## Calculated minimum optical phonon frequency and volume per atom for crystals that contain bromine

Here are 9 crystals that contain bromine with their minimum optical phonon frequency and volume per atom, calculated with PET-OMAD-S using UPET. As for the mean atomic mass, that is taken from the formula rather than calculated.

```
crystal              structure  mean atomic mass (u)  min. optical phonon at Γ (cm⁻¹)  volume per atom (Å³)
Li5BrCl4                I4/mmm                 25.64                             63.0                 17.03
Li2BrCl                 P4/mmm                 32.31                             79.1                 18.09
CuBr                      Pa-3                 71.72                             44.3                 19.36
InAgPBr                   P2/m                 83.39                             15.9                 21.69
Ag3SBr                     R32                 87.11                            −44.9                 21.82
In2PBr                  Pmn2_1                 85.13                             34.5                 26.40
NaYAsBr                    R3m                 66.68                             73.7                 26.46
Cs2Sn2Br3Cl3             P-4m2                 84.93                            −54.9                 35.84
TlPbBr3       cubic perovskite                130.26                            −46.2                 39.22
```

Where the minimum optical phonon frequency is higher, the mean atomic mass tends to be lower. Ag3SBr and Cs2Sn2Br3Cl3 go the other way. The minimum optical phonon frequency is −44.9 cm⁻¹ for Ag3SBr and −54.9 cm⁻¹ for Cs2Sn2Br3Cl3, so higher for Ag3SBr, but the mean atomic mass of Ag3SBr is higher, 87.11 u against 84.93 u. Of all the crystals here, Li2BrCl has the highest minimum optical phonon frequency (79.1 cm⁻¹) and Cs2Sn2Br3Cl3 the lowest (−54.9 cm⁻¹).

In the phonon table, a negative frequency stands for an imaginary one. This means the structure is not stable in this form. Keep in mind that some of these crystals exist only on paper, and the calculations say nothing about whether each one can be made.